## Band gap and mean nearest-neighbour distance of films that contain indium

The table lists the band gap and mean nearest-neighbour distance of 10 films that contain indium, as calculated with PBEsol in Quantum ESPRESSO 7.5.

```
crystal          crystal structure                     film  band gap (eV)  mean nearest-neighbour distance (Å)
Ga3InO6(100)                     –  12 Å, In at the surface          2.139                                1.881
ScInO3(11-20)                  R3c                   10.8 Å          2.105                                2.044
Al3In2As4P(010)               Imm2                    4.1 Å          1.590                                2.423
InAgSeS(11-20)                 R3m                    7.7 Å          1.085                                2.493
In5SbP4(100)                 I-4m2                    4.3 Å          1.051                                2.513
AlIn2Pd3(110)                    –  14 Å, Al at the surface          0.000                                2.705
In3Cu2(001)                      –  11 Å, Cu at the surface          0.000                                2.707
In2Au(110)            antifluorite                   11.6 Å          0.000                                2.810
InTe(110)                rock salt                    4.4 Å          0.000                                2.932
Sc2In(11-20)              P6_3/mmc                    5.0 Å          0.000                                2.989
```

Where the mean nearest-neighbour distance is larger, the band gap is, as a rule, smaller.